Values of band gaps are given for 6 crystals that contain nitrogen. They were obtained from PBEsol+D3 calculations run in PySCF. The atomic positions and cell shapes come from an earlier relaxation with PBE+D3(BJ). Mean atomic mass: computed from the formula, independent of the calculations.

| crystal | mean atomic mass (u) | band gap (eV) |
|---|---|---|
| AlB3N4 (P-6m2) | 14.43 | 2.30 |
| Al2B4PN5 (Amm2) | 16.52 | 0.88 |
| Al3B3PN5 (P3m1) | 17.87 | 1.12 |
| AlB3PN3 (Pmm2) | 16.55 | 1.31 |
| Al2B4SbN5 (Amm2) | 24.08 | 0.53 |
| Zn2NCl (P3m1) | 45.05 | 0.00 |

A larger band gap mostly goes with a lower mean atomic mass in these crystals. A deviation: Al3B3PN5 has band gap 1.12 eV and mean atomic mass 17.87 u, while Al2B4PN5 has band gap 0.88 eV and mean atomic mass 16.52 u. Although the band gap of Al3B3PN5 is larger, its mean atomic mass is higher. The band gap ranges from 0.00 eV for Zn2NCl to 2.30 eV for AlB3N4.